## Crystals of space group Fdd2 compared by longitudinal speed of sound, formation energy and volume per atom

The table lists the longitudinal speed of sound, formation energy and volume per atom of 11 crystals of space group Fdd2. All values were calculated with MACE-MPA-0 in MACE 0.3.16.

| crystal | longitudinal speed of sound (km/s) | formation energy (eV/atom) | volume per atom (Å³) |
|---|---|---|---|
| WMo3N4 | 8.01 | -0.34 | 9.9 |
| TaNbN2 | 7.08 | -1.10 | 10.8 |
| ZrHfN2 | 6.57 | -1.74 | 11.9 |
| VSiGe | 7.21 | -0.30 | 13.5 |
| WSiGe | 6.18 | -0.07 | 14.2 |
| PdPtSi4 | 5.72 | -0.36 | 16.2 |
| Au2Se3 | 2.39 | 0.00 | 25.9 |
| ZrP2S6 | 2.32 | -0.68 | 28.5 |
| HfP2S6 | 2.38 | -0.70 | 28.5 |
| NaBiTe2 | 2.37 | -0.53 | 34.3 |
| Sr3Sb4 | 3.07 | -0.81 | 35.1 |

The longitudinal speed of sound tends to fall as the volume per atom rises. Some crystals do not follow this. Compare Sr3Sb4 with ZrP2S6. The volume per atom of Sr3Sb4 is larger, at 35.1 Å³ versus 28.5 Å³. Its longitudinal speed of sound, at 3.07 km/s versus 2.32 km/s, is higher all the same. The highest longitudinal speed of sound here is 8.01 km/s, for WMo3N4. The lowest is 2.32 km/s, for ZrP2S6. Split the table into the 3 crystals that contain nitrogen and the rest. The mean longitudinal speed of sound is 7.22 km/s for the first group and 3.96 km/s for the second.